## Computed minimum direct gap, electron affinity and ionisation energy of selected films that contain arsenic

The minimum direct gap, electron affinity and ionisation energy in this table were calculated for 11 films that contain arsenic with HSE06@PBE. The calculations were run in GPAW 26.7.0. Before these calculations, the structures were relaxed with r2SCAN.

| crystal | crystal structure | film | minimum direct gap (eV) | electron affinity (eV) | ionisation energy (eV) |
|---|---|---|---|---|---|
| AlGa2Sb2As(010) | Imm2 | 8.6 Å | 1.4 | 3.677 | 5.0 |
| Ga3As2P(010) | Imm2 | 5.9 Å | 1.5 | 4.588 | 5.6 |
| Ga3AlAs4(11-20) | P3m1 | 6.0 Å | 1.6 | 4.222 | 5.8 |
| MgBe2As2(11-20) | P-3m1 | 7.5 Å | 1.7 | 3.394 | 5.1 |
| Al2In3As3P2(010) | Cm | 8.3 Å | 2.1 | 3.763 | 5.7 |
| GaAlAs2(11-20) | R3m | 8.1 Å | 2.2 | 3.780 | 5.5 |
| Ga5As4P(100) | Imm2 | 4.0 Å | 2.3 | 3.381 | 5.7 |
| Tl3AsSe3(11-20) | R3m | 4.9 Å | 2.4 | 2.499 | 4.9 |
| CaBe2As2(11-20) | P-3m1 | 7.7 Å | 2.6 | 2.312 | 4.4 |
| AlInAsP(11-20) | P3m1 | 4.1 Å | 2.9 | 3.351 | 6.1 |
| Al2AsP(11-20) | R3m | 3.9 Å | 3.0 | 3.395 | 6.3 |

The minimum direct gap ranges from 1.4 eV for AlGa2Sb2As(010) to 3.0 eV for Al2AsP(11-20). Taken as a whole, the table shows a tendency for the electron affinity to be smaller in crystals whose minimum direct gap is larger. Not every pair follows the pattern. For Al2AsP(11-20) and Tl3AsSe3(11-20), the minimum direct gaps are 3.0 eV and 2.4 eV, so Al2AsP(11-20) has the larger minimum direct gap, yet the electron affinities are 3.395 eV and 2.499 eV, and the electron affinity of Al2AsP(11-20) is the larger one. The tendency is broken again by Ga3AlAs4(11-20) and AlGa2Sb2As(010). With 1.6 eV, the minimum direct gap of Ga3AlAs4(11-20) is larger than the 1.4 eV of AlGa2Sb2As(010), whereas its electron affinity is larger, at 4.222 eV compared with 3.677 eV.